Listed below are 19 crystals that contain tellurium together with their formation energy and density. These values were obtained from calculations with PET-OMAD-S performed in UPET.

```
crystal        structure  formation energy (eV/atom)  density (g/cm³)
In2HgTe4           I-42m                      -0.257            6.541
Mg5TeSe4            I4/m                      -1.160            4.396
Sn4Pb4TeSe3S4     I4/mmm                      -0.453            6.973
In2Sb2Te5Se           Cm                      -0.215            6.673
GaInTe2           P4/mmm                      -0.245            6.796
ZnHg3Te4           P-4m2                      -0.194            7.436
Zn3Cd2Te3Se2         R3m                      -0.447            5.684
LiInTe2            I-42d                      -0.580            4.831
Na5AgTe3           P-62m                      -0.627            3.482
Cd6TeSe5              R3                      -0.528            5.693
Cd3SnTeSe3          P3m1                      -0.401            5.454
AgAuHgSiTe4          I-4                      -0.021            7.077
TiCu2HgTe4         I-42m                      -0.180            6.498
Mg2CdHg2Te5       C222_1                      -0.450            5.860
Hg4TeS3            P-43m                      -0.152            7.736
SrGeTeS6           P-31m                      -0.338            3.641
In2SnTe4           I-4m2                      -0.180            6.523
GaInTe2           Pmn2_1                      -0.237            6.592
Cd4TeSeS2           Amm2                      -0.526            5.383
```

Of the crystals in the table, Hg4TeS3 had the highest density, at 7.736 g/cm³, and Na5AgTe3 the lowest, at 3.482 g/cm³. Crystals with a higher formation energy generally also had a higher density. This did not hold for TiCu2HgTe4 and Sn4Pb4TeSe3S4. The formation energy of TiCu2HgTe4, -0.180 eV/atom, exceeded that of Sn4Pb4TeSe3S4, -0.453 eV/atom, but the density of TiCu2HgTe4 was lower, at 6.498 g/cm³ against 6.973 g/cm³. The tendency was also broken by SrGeTeS6, whose formation energy of -0.338 eV/atom was higher than the -0.528 eV/atom of Cd6TeSe5, even though its density was lower, at 3.641 g/cm³ compared with 5.693 g/cm³ for Cd6TeSe5. For the rest of the table the mean density was 5.548 g/cm³, whereas for the 6 crystals that contain mercury it was 6.858 g/cm³.